Crystals that contain sulfur: mean nearest-neighbour distance and formation energy

The table lists the mean nearest-neighbour distance and formation energy of 13 crystals that contain sulfur. All values were calculated with PET-OMAD-S in UPET 0.3.1.

```
crystal        structure  mean nearest-neighbour distance (Å)  formation energy (eV/atom)
Cu2ZnSnS4          I-42m                               2.2985                       -0.49
Pt3GeS4             Pmmm                               2.3242                       -0.31
AlGaAu2S4            I-4                               2.3278                       -0.48
Li3SbS3              R3c                               2.4014                       -0.97
ZnCd2SeS2           Imm2                               2.4530                       -0.65
InAgS2              Ama2                               2.4539                       -0.39
Li2HgSnSe3S           Cm                               2.4617                       -0.69
LuS          zinc blende                               2.5422                       -1.53
Mg4Te2SeS           Aem2                               2.5567                       -1.06
CdHg2Se2S         Cmc2_1                               2.5695                       -0.33
CdSbS2Br            C2/m                               2.5888                       -0.57
Ge4TeSeS2           Pmmm                               2.7499                       -0.16
ZnPb2Te2S          P-3m1                               2.8979                       -0.35
```

There is no clear trend between formation energy and mean nearest-neighbour distance in this set of crystals. Of all the crystals, Ge4TeSeS2 has the highest formation energy (-0.16 eV/atom). LuS has the lowest formation energy (-1.53 eV/atom).